This table contains calculated values of mean nearest-neighbour distance and isotopically pure lattice thermal conductivity at 300 K for 13 crystals that contain bismuth. The calculations used PBEsol and were carried out in VASP 6.6.1.

```
crystal        structure  mean nearest-neighbour distance (Å)  lattice thermal conductivity at 300 K, single isotopes (W/(m K))
B2BiAs             P-4m2                                 2.17                                                               143
Ga4BiP3            P-43m                                 2.43                                                                16
Ga4BiAs3           P-43m                                 2.51                                                                13
Ga2InBi2As         I-4m2                                 2.66                                                                 2
ScNiBi      half-Heusler                                 2.67                                                                11
In2BiAs            I-42d                                 2.72                                                                 4
AlGaBi2              R3m                                 2.74                                                                12
YNiBi       half-Heusler                                 2.77                                                                 9
NaLi2LaBi2         P-3m1                                 2.96                                                                 3
CaMg2Bi2           P-3m1                                 2.99                                                                 4
NaLi2Bi          Heusler                                 3.00                                                                 2
BaLiBi             P-6m2                                 3.10                                                                 3
NaBiTe2             R-3m                                 3.15                                                                 1
```

The highest isotopically pure lattice thermal conductivity at 300 K in the table belongs to B2BiAs (143 W/(m K)), the lowest to NaBiTe2 (1 W/(m K)). In general, where the isotopically pure lattice thermal conductivity at 300 K is higher, the mean nearest-neighbour distance is smaller. Compare YNiBi (isotopically pure lattice thermal conductivity at 300 K 9 W/(m K), mean nearest-neighbour distance 2.77 Å) with Ga2InBi2As (isotopically pure lattice thermal conductivity at 300 K 2 W/(m K), mean nearest-neighbour distance 2.66 Å). Here the crystal with the higher isotopically pure lattice thermal conductivity at 300 K has the larger mean nearest-neighbour distance. Averaged over the 4 crystals that contain arsenic, the isotopically pure lattice thermal conductivity at 300 K is 40 W/(m K). Averaged over the rest, it is 7 W/(m K).